# A computational survey of effective hole mass and effective electron mass in crystals that contain cadmium

Using VASP 6.6.1 at the mBJ level, I obtained the effective hole mass and effective electron mass for 8 crystals that contain cadmium, as tabulated below. For the crystal structures, I relied on a prior relaxation performed with PBEsol. The mean atomic mass is taken from the formula of each crystal and does not come from the computations.

```
crystal      structure  hole mass (mₑ)  mean atomic mass (u)  electron mass (mₑ)
Ga2Cd3O6           R3m            2.13                 52.06               0.330
MgZn2CdO4         P3m1            1.29                 41.43               0.432
CdGeN2            R-3m            0.68                 53.26               0.159
CdS           wurtzite            0.58                 72.23               0.251
Zn2Cd3Se2S3        R3m            0.48                 72.21               0.223
Cd4TeSeS2         P3m1            0.43                 90.04               0.207
CdSe          wurtzite            0.42                 95.69               0.173
CdTe          wurtzite            0.36                120.00               0.147
```

At the upper end of the effective electron mass values lies MgZn2CdO4 with 0.432 mₑ. At the lower end lies CdTe with 0.147 mₑ. As a rule, though not without exceptions, the crystals with a larger effective electron mass are those whose mean atomic mass is lower.

Compare CdS and CdGeN2. The effective electron mass of CdS is larger (0.251 mₑ against 0.159 mₑ), but its mean atomic mass is higher (72.23 u against 53.26 u), contrary to the tendency. Along the series CdS 0.251 mₑ, CdSe 0.173 mₑ, CdTe 0.147 mₑ, the effective electron mass falls at every step.